## Estimated Vickers hardness and mean nearest-neighbour distance of crystals of space group Cm that contain phosphorus

Calculations with PET-MAD-S 1.6+D3(BJ) in UPET 0.3.1 give the estimated Vickers hardness and mean nearest-neighbour distance of 15 crystals of space group Cm that contain phosphorus, collected in the table below. Of all the numbers in the table, only the mean atomic mass is fixed by the formula instead of calculated.

```
crystal      estimated Vickers hardness (GPa)  mean nearest-neighbour distance (Å)  mean atomic mass (u)
GaIn4Sb4P                                3.57                               2.6415                 104.7
GaIn5Sb4P2                               3.62                               2.6125                  99.4
In4SbAs2P                                3.68                               2.6068                  95.2
In6SbAsP4                                4.06                               2.5706                  84.1
Ga3In3Sb2P4                              5.00                               2.4481                  76.8
Ga4SbAs2P                                6.03                               2.4185                  72.7
Al4In3As2P5                              5.70                               2.4184                  54.1
Al4SbAs2P                                5.67                               2.4333                  51.3
Al2Ga2InP5                               6.75                               2.3677                  46.3
Al5InAs2P4                               6.30                               2.3926                  43.6
Al2B3As3P2                              11.45                               2.1000                  37.3
Al3AsP2                                  6.91                               2.3760                  36.3
Al6Ga2P7N                                8.15                               2.2173                  33.3
Al2B3As2P3                              12.14                               2.0782                  32.9
AlGa2B3P6                               12.06                               2.0658                  32.1
```

By and large, the higher the estimated Vickers hardness, the smaller the mean nearest-neighbour distance. Ga4SbAs2P and Al4In3As2P5 go against this tendency. Ga4SbAs2P has the higher estimated Vickers hardness (6.03 GPa against 5.70 GPa), yet its mean nearest-neighbour distance is larger than that of Al4In3As2P5: 2.4185 Å compared with 2.4184 Å.